### Effective hole mass, elastic constant C33 and effective electron mass of crystals of space group R3m

The following table gives the effective hole mass, elastic constant C33 and effective electron mass of 7 crystals of space group R3m. The values are results of PBE calculations carried out in SIESTA. Only the mean atomic mass is not a computed value. It is given by the formula of each crystal.

```
crystal    hole mass (mₑ)  mean atomic mass (u)  C33 (GPa)  electron mass (mₑ)
KNbS3               0.654                  45.6       64.2               0.529
B2PN                0.305                  16.7      596.1               0.410
Al2AsP              0.273                  40.0      147.5               0.327
GeSnN2              1.044                  54.8        9.0               0.275
AlGaSbP             0.133                  62.4      124.8               0.143
Zn4CdSe4S           0.349                  72.2       98.2               0.100
Al2SbAs             0.188                  62.7      116.4               0.091
```

The elastic constant C33 and the effective hole mass broadly run against each other: crystals whose elastic constant C33 is higher mostly have a smaller effective hole mass. B2PN and AlGaSbP do not fit the pattern. With 596.1 GPa, B2PN has a higher elastic constant C33 than AlGaSbP with 124.8 GPa, yet the effective hole mass of B2PN (0.305 mₑ) is larger than that of AlGaSbP (0.133 mₑ).